## A table of shear modulus and volume per atom for crystals of four elements

For this exercise we took 13 crystals of four elements and calculated their shear modulus and volume per atom with PET-OMAD-S, using UPET. The results are in the table. The mean atomic mass depended only on the formula, so it was not part of the calculated results.

```
crystal,structure,mean atomic mass (u),shear modulus (GPa),volume per atom (Å³)
Rb2AgBiBr6,P4/mmm,96.72,5.64,35.938
Ge2SnSe2S,P3m1,75.66,25.44,22.539
K2Ba3SrCa2,R3m,82.25,2.55,55.571
Si2Ge4SnPb,Fmm2,84.07,28.46,25.363
Si4Ge4SnC,R3m,53.36,35.90,20.092
VW3Si6Ge2,C2/m,76.35,155.05,13.571
Cs2ScCuBr6,P4/mmm,85.37,12.16,30.548
SrZnSbF,P4/nmm,73.44,18.72,21.129
TiAg2WO6,R3,54.34,31.22,11.417
MgSnPb4Se6,P2/m,120.47,24.50,26.732
AlGa7As6P2,Cm,64.16,38.11,22.061
Y2Al3In3N8,Cmm2,44.70,46.48,13.903
Pd4Ge2SnPb,Cc,112.11,37.46,17.773
```

The highest shear modulus in the table belonged to VW3Si6Ge2, with 155.05 GPa, and the lowest to K2Ba3SrCa2, with 2.55 GPa. Next we compared the shear modulus with the volume per atom. Crystals with a higher shear modulus mostly had a smaller volume per atom, though not in every case.

Not all crystals followed this. Compared with SrZnSbF, Si2Ge4SnPb had a higher shear modulus, 28.46 GPa against 18.72 GPa, and still a larger volume per atom, 25.363 Å³ against 21.129 Å³. It was also useful to average by group. For the 3 crystals that contain silicon, the mean shear modulus came to 73.14 GPa, compared with 24.23 GPa for the remaining crystals.